I calculated the lattice parameter a and band gap of 9 crystals of space group I-43d with PBEsol, using the unnamed plane-wave code, and collect the results in the table below. Calculations with PBEsol typically yield band gaps that fall short of experimental values.

| crystal | a (Å) | band gap (eV) |
|---|---|---|
| Zr3N4 | 7.58 | 1.457 |
| Pa3Sb4 | 9.02 | 0.000 |
| Si3N4 | 6.45 | 3.958 |
| Zr3Ni3Sb4 | 9.01 | 0.455 |
| Ge3N4 | 6.81 | 1.845 |
| Sn3N4 | 7.43 | 0.297 |
| La3Pt3As4 | 9.56 | 0.000 |
| La3Au3As4 | 9.71 | 0.721 |
| La3Pd3As4 | 9.51 | 0.000 |

I observe a general tendency for the lattice parameter a to be smaller in crystals whose band gap is larger, with some exceptions. This does not hold for La3Au3As4 and Pa3Sb4. Although La3Au3As4 has the larger band gap (0.721 eV against 0.000 eV), its lattice parameter a (9.71 Å) is larger than that of Pa3Sb4 (9.02 Å). Of the crystals in the table, 4 contain nitrogen. Their band gap averages 1.889 eV, against 0.235 eV for all others.